Calculated effective electron mass and band gap of crystals that contain boron

The following 7 crystals that contain boron were calculated with LDA in SIESTA 5.4.2, and the table gives their effective electron mass and band gap. The calculations were performed on structures previously relaxed with r2SCAN+rVV10. The mean atomic mass is not a calculated quantity. It follows directly from the chemical formula.

```
crystal	electron mass (mₑ)	band gap (eV)	mean atomic mass (u)
B2O3 (R-3c)	0.654	4.29	13.92
Al3B4N7 (Cm)	0.586	2.92	15.87
GaBN2 (Aem2)	0.672	2.60	27.14
GaBN2 (Pmma)	0.546	2.53	27.14
GaBN2 (Amm2)	0.519	2.50	27.14
AlBN2 (Pmma)	0.580	2.45	16.45
AlBN2 (Aem2)	0.531	2.20	16.45
```

There is a tendency for the band gap to be larger in crystals whose effective electron mass is larger, with some exceptions. The tendency does not hold for GaBN2 (Aem2) compared with B2O3. With a larger effective electron mass (0.672 mₑ, against 0.654 mₑ for B2O3), GaBN2 (Aem2) has a smaller band gap, 2.60 eV against 4.29 eV. In this table the effective electron mass is largest for GaBN2 (Aem2) and smallest for GaBN2 (Amm2), with values of 0.672 mₑ and 0.519 mₑ.